## Volume per atom, bulk modulus and elastic constant C44 for a set of crystals of four elements

Calculations with SevenNet-l3i5 in SevenNet gave the volume per atom, bulk modulus and elastic constant C44 of 14 crystals of four elements, which are listed in the table. These calculations did not show whether all of these crystals can be made, and some of them exist only on paper.

| crystal | volume per atom (Å³) | bulk modulus (GPa) | C44 (GPa) |
|---|---|---|---|
| CsRbClF (P4mm) | 35.612 | 12 | 1 |
| SiGeSn2O6 (R3) | 14.905 | 35 | 1 |
| Li2TaNbSe6 (R-3) | 21.939 | 48 | 36 |
| CaZrCu2Sn2 (R3m) | 21.625 | 67 | 34 |
| SrGa2Ge2O8 (P-3) | 15.757 | 79 | 24 |
| EuPd2AsP (P4mm) | 18.713 | 105 | 25 |
| Zn2In2CdO6 (R3m) | 14.031 | 126 | 33 |
| Mg2ZnCdO4 (R3m) | 10.724 | 150 | 58 |
| Al4CoNi2Pt (I4/mmm) | 12.727 | 160 | 76 |
| Ba2NbRuO6 (Fm-3m) | 13.898 | 166 | 64 |
| Zr2GaNi8Ag (R3m) | 13.213 | 194 | 43 |
| Co2Ni2SiGe (P3m1) | 11.215 | 213 | 37 |
| TiTaNbC3 (I4mm) | 11.017 | 288 | 134 |
| TiTa3NbC5 (R3m) | 11.085 | 293 | 199 |

At the two ends of the range of volume per atom stood CsRbClF with 35.612 Å³ and Mg2ZnCdO4 with 10.724 Å³. A larger volume per atom tended to go with a lower bulk modulus in this table. Zr2GaNi8Ag and Mg2ZnCdO4 did not fit this. The volume per atom of Zr2GaNi8Ag was larger (13.213 Å³ against 10.724 Å³), but its bulk modulus, 194 GPa, was higher than the 150 GPa of Mg2ZnCdO4.